## Formation energy and density of states near the Fermi level, computed for crystals of space group P-6m2 that contain carbon

We calculated formation energy and density of states near the Fermi level for 14 crystals of space group P-6m2 that contain carbon with PBEsol, using the unnamed plane-wave code, and put the results in the table below.

| crystal | formation energy (eV/atom) | DOS within 0.2 eV of the Fermi level (states/eV per atom) |
|---|---|---|
| Ti4HgPbC2 | -0.68 | 0.41 |
| TaMo2CN2 | -0.73 | 0.30 |
| Ta2NbCN2 | -1.01 | 0.40 |
| Na2VCS | 0.14 | 0.60 |
| Ta2W3C5 | -0.26 | 0.42 |
| Rb2VCS | 0.28 | 0.61 |
| TiAlWC | -0.50 | 0.53 |
| Hf2CN | -1.31 | 0.22 |
| Nb2CN | -0.95 | 0.42 |
| TaMoCN | -0.40 | 0.48 |
| HfNbC2 | -0.19 | 0.69 |
| TiRuWC | -0.38 | 0.52 |
| NbAlMoC | -0.41 | 0.42 |
| TiTaWC | -0.29 | 0.77 |

There's a general trend here: the higher the density of states near the Fermi level, the higher the formation energy, more or less. TiAlWC and Ta2W3C5 don't follow the trend. The density of states near the Fermi level of TiAlWC is 0.53 states/eV per atom, that of Ta2W3C5 0.42 states/eV per atom, yet TiAlWC has the lower formation energy: -0.50 eV/atom against -0.26 eV/atom. The highest formation energy in the table belongs to Rb2VCS, at 0.28 eV/atom, and the lowest to Hf2CN, at -1.31 eV/atom.